### Computed net spin moments per atom, crystals of space group Fm-3m that contain oxygen

Calculated net spin moments per atom for 8 crystals of space group Fm-3m that contain oxygen are tabulated here. Method: r2SCAN, program: VASP 6.6.1. Geometries come from an earlier relaxation with PBE+U. Unlike the other columns, the mean atomic mass needs no calculation: the formula fixes it.

\begin{tabular}{lrr}
\hline
crystal & net moment per atom (μB) & mean atomic mass (u) \\
\hline
Ba2NiReO6 & 0.195 & 61.56 \\
MnNi7O8 & 0.188 & 37.11 \\
Sr2HfMnO6 & 0.000 & 50.47 \\
Ba2YVO6 & 0.000 & 51.05 \\
Ba2CoWO6 & 0.300 & 61.34 \\
Sr2LuVO6 & 0.000 & 49.71 \\
V3SnO4F6 & 0.226 & 32.11 \\
Mn2In6PtO8 & 0.000 & 65.99 \\
\hline
\end{tabular}

This table shows no consistent relation between the net spin moment per atom and the mean atomic mass.